Calculated effective hole mass and density of crystals of space group Cm that contain phosphorus

For 16 crystals of space group Cm that contain phosphorus we compute the effective hole mass and density with r2SCAN, using the unnamed code, and collect the results in the table below.

```
crystal,hole mass (mₑ),density (g/cm³)
Ga6Sb4AsP,0.080,5.346
Ga5As4P,0.143,5.077
SnPI,0.639,4.764
AlGa3Sb2P2,0.181,4.608
AlGa2In3As2P4,0.193,4.574
GaInP2,0.209,4.475
Al3Ga2InAs5P,0.258,4.404
AlGa3In2P6,0.249,4.054
GaBP2,0.319,3.812
Al2Ga3InP6,0.299,3.635
Al2Ga2AsP3,0.245,3.572
Al3Ga3AsP5,0.279,3.459
Al6SbAs3P2,0.330,3.425
Al3Ga2InP6,0.373,3.391
B6PN5,0.328,3.367
Al2B3P2N3,0.431,3.126
```

The density spans a range from 3.126 g/cm³ for Al2B3P2N3 to 5.346 g/cm³ for Ga6Sb4AsP. The density and the effective hole mass largely run against each other: where the density is higher, the effective hole mass is usually smaller. SnPI and Al2Ga2AsP3 depart from the trend. With a density of 4.764 g/cm³, SnPI exceeds Al2Ga2AsP3 (3.572 g/cm³), yet the effective hole mass of SnPI, 0.639 mₑ, is larger than that of Al2Ga2AsP3, 0.245 mₑ. The mean density is 3.435 g/cm³ among the 3 crystals that contain boron and 4.214 g/cm³ among the others.